The table below lists the calculated net spin moment per atom and band gap on the k-point mesh of 8 crystals that contain oxygen, obtained with r2SCAN in VASP 6.6.1. Before these calculations, all structures were relaxed with PBE+U. Gaps under 0.1 eV are given as zero.

```
crystal           net moment per atom (μB)  gap on the k-point mesh (eV)
VCr3Ni2O8 (Cm)                        0.07                           0.0
Ba2VGaO5 (Ima2)                       0.00                           0.5
SrV4O7 (C2/c)                         0.67                           0.4
MnBi4O8 (P6_3mc)                      0.23                           0.0
LiVAlO4 (Imma)                        0.00                           0.7
LaFe7O12 (Im-3)                       0.25                           0.0
BaFeRhO4 (Pmmn)                       0.00                           0.5
Sr3CrAlO6 (R-3c)                      0.00                           3.4
```

Broadly, crystals with a larger net spin moment per atom tend to have a smaller band gap on the k-point mesh. Not every crystal follows this pattern. Compare SrV4O7 and VCr3Ni2O8, whose net spin moment per atom values are 0.67 μB and 0.07 μB, respectively. Although the net spin moment per atom of SrV4O7 is larger, its band gap on the k-point mesh (0.4 eV) is larger than that of VCr3Ni2O8 (0.0 eV).